Listed: 17 point defects in crystals that contain gallium, with their maximum shift of a host atom and density of states near the Fermi level from PBEsol calculations in GPAW.

\begin{tabular}{lrrrr}
\hline
crystal & crystal structure & defect & max. shift of a host atom (Å) & DOS within 0.4 eV of the Fermi level (states/eV per atom) \\
\hline
Li3Ga2 & R-3m & C interstitial, cell of 36 atoms & 0.5 & 0.21 \\
Be3Ga & P-6m2 & Ga vacancy, cell of 47 atoms & 0.1 & 0.22 \\
AlGaAu & R-3m & Al interstitial, cell of 25 atoms & 2.6 & 0.28 \\
Ga13C2 & R-3m & C vacancy, cell of 29 atoms & 0.3 & 0.28 \\
KGa2In2 & I4/mmm & K-on-In antisite, cell of 25 atoms & 0.3 & 0.32 \\
LiGa2Ir & Heusler & Ga-on-Ir antisite, cell of 32 atoms & 0.1 & 0.34 \\
TiGa3 & I4/mmm & H interstitial, cell of 37 atoms & 0.1 & 0.34 \\
MnGa4 & Im-3m & C interstitial, cell of 31 atoms & 0.1 & 0.35 \\
Al3Ga2 & Immm & H interstitial, cell of 36 atoms & 0.2 & 0.38 \\
YGa3 & P6\_3/mmc & Y vacancy, cell of 23 atoms & 0.3 & 0.39 \\
Al2Ga & C2/c & Al vacancy (site 2 of 2), cell of 35 atoms & 0.2 & 0.40 \\
Al11Ga & Amm2 & Ga interstitial, cell of 37 atoms & 0.7 & 0.41 \\
GaMoAs & Fmm2 & Mo-on-As antisite, +0.8\% biaxial strain in the (110) plane, cell of 27 atoms & 0.1 & 0.41 \\
Be4GaRe & F-43m & H interstitial, cell of 25 atoms & 0.2 & 0.45 \\
YGa2 & P6/mmm & Y vacancy, cell of 23 atoms & 0.4 & 0.49 \\
GaMo2C & P6\_3/mmc & Ga-on-Mo antisite, cell of 32 atoms & 0.1 & 0.58 \\
Ti2Ga & P6\_3/mmc & Ti vacancy (11-fold site), cell of 35 atoms & 0.2 & 1.08 \\
\hline
\end{tabular}

The density of states near the Fermi level is highest for the Ti vacancy in Ti2Ga (1.08 states/eV per atom) and lowest for the C interstitial in Li3Ga2 (0.21 states/eV per atom). The maximum shift of a host atom does not follow the density of states near the Fermi level in any clear way.